**Calculated maximum atomic spin moment and gap between filled and empty levels for point defects in crystals that contain sulfur**

Maximum atomic spin moment and gap between filled and empty levels of 16 point defects in crystals that contain sulfur, from r2SCAN calculations in the unnamed code.

| crystal | crystal structure | defect | max. spin moment of an atom (μB) | gap between filled and empty levels (eV) |
|---|---|---|---|---|
| BeS | zinc blende | Ge-doped, cell of 54 atoms | 0.46 | 0.00 |
| HfSn3S8 | R-3m | middle pair of P dopants, cell of 48 atoms | 0.38 | 0.52 |
| KYS2 | R-3m | P-doped, cell of 52 atoms | 0.45 | 0.00 |
| W2MoS6 | – | Mo-on-S antisite (next to 2 Mo and 1 W), sheet, cell of 27 atoms | 1.67 | 0.64 |
| Bi2S3 | – | Sb-doped, sheet, cell of 30 atoms | 0.36 | 0.89 |
| BaS | rock salt | 6.25% N | 0.93 | 0.00 |
| Mg2AlAgS4 | I-42m | Fe-doped, cell of 64 atoms | 3.43 | 0.93 |
| Zn5Be2Se3S4 | R3m | Zn interstitial, cell of 57 atoms | 0.00 | 0.13 |
| ZnCd2S3 | Imm2 | P-doped, cell of 30 atoms | 0.27 | 0.09 |
| CoSbS | P2_13 | Sb vacancy, cell of 23 atoms | 0.87 | 0.00 |
| Hg3S2Cl2 | I2_13 | 25% Se | 0.47 | 0.00 |
| Cu2ZnSnS4 | I-4 | Co-doped, cell of 32 atoms | 2.30 | 0.48 |
| Zn2AlCuS4 | I-42m | Ge-doped, cell of 40 atoms | 0.17 | 0.18 |
| Ga2S3 | Cc | Sb-doped, cell of 40 atoms | 0.32 | 0.56 |
| Ga2TeS2 | I4_1md | Sb-doped, cell of 40 atoms | 0.38 | 1.20 |
| ZnCu2SiS4 | Pmn2_1 | As-doped, cell of 32 atoms | 0.18 | 0.04 |

Fe-doped Mg2AlAgS4 tops the table in maximum atomic spin moment with 3.43 μB, and the Zn interstitial in Zn5Be2Se3S4 comes last with 0.00 μB. In this table, gap between filled and empty levels does not follow maximum atomic spin moment in any clear way.